**Results for films with (010) faces: ionisation energy, electron affinity and band gap**

For 9 films with (010) faces, the ionisation energy, electron affinity and band gap were computed with GPAW 26.7.0 using HSE06@PBE. The values are collected in the table below. Geometries were taken from an earlier relaxation with r2SCAN.

| crystal | crystal structure | film | ionisation energy (eV) | electron affinity (eV) | band gap (eV) |
|---|---|---|---|---|---|
| BaSe2(010) | C2/c | 12.0 Å | 4.607 | 3.040 | 1.567 |
| HfO2(010) | P2_1/c | 5.2 Å | 5.088 | 1.632 | 3.457 |
| YGaIn2N4(010) | Cm | 7.1 Å | 5.243 | 3.377 | 1.865 |
| ZnSnAsP(010) | Cc | 4.1 Å | 5.638 | 3.994 | 1.644 |
| Al2In3As3P2(010) | Cm | 4.1 Å | 5.856 | 3.378 | 2.478 |
| Ag2S(010) | Cmcm | 13.9 Å | 6.707 | 4.265 | 2.442 |
| Al4CO4(010) | Cmc2_1 | 8.6 Å | 6.794 | 4.609 | 2.184 |
| PbSO3(010) | P2_1/m | 10.6 Å | 6.872 | 2.725 | 4.147 |
| GeSe2O6(010) | P2_1/c | 7.0 Å | 8.603 | 3.590 | 5.013 |

No crystal in the table exceeds GeSe2O6(010) in ionisation energy (8.603 eV), and none falls below BaSe2(010) (4.607 eV). A higher ionisation energy generally goes along with a larger band gap in this table. The tendency is not without exceptions. Thus Al4CO4(010) has a higher ionisation energy than HfO2(010) (6.794 eV against 5.088 eV), yet its band gap is smaller: 2.184 eV compared with 3.457 eV. Splitting the table, one finds a mean ionisation energy of 6.839 eV among the 4 crystals that contain oxygen and of 5.610 eV among the others. Consider Al4CO4(010) and PbSO3(010). Their ionisation energy is practically the same, 6.794 eV against 6.872 eV, but their band gap is not, at 2.184 eV against 4.147 eV.